# Results for crystals of space group P-62m: formation energies

For 11 crystals of space group P-62m, we calculated the formation energies with r2SCAN, using GPAW 26.7.0. The results are collected in the table below. We include the mean atomic mass for reference. It is obtained from the formula, not computed.

```
crystal,formation energy (eV/atom),mean atomic mass (u)
HfCuSn,-0.246,120.25
Ba3Sr2CaO6,-2.759,60.28
ZrWSi,-0.556,101.05
Zr6GaTe2,-0.706,96.92
Pd2Ge,-0.527,95.16
Zr6In2Ni,-0.340,92.85
ZrMoSi,-0.678,71.75
Li2Ga,-0.223,27.87
Ta3NbW2C6,-0.254,89.63
VWSi,-0.284,87.62
YInPt,-1.145,132.94
```

The mean atomic mass and the formation energy do not appear to be related in any systematic way here. At the top end of the formation energy values sits Li2Ga with -0.223 eV/atom. At the bottom end is Ba3Sr2CaO6 with -2.759 eV/atom.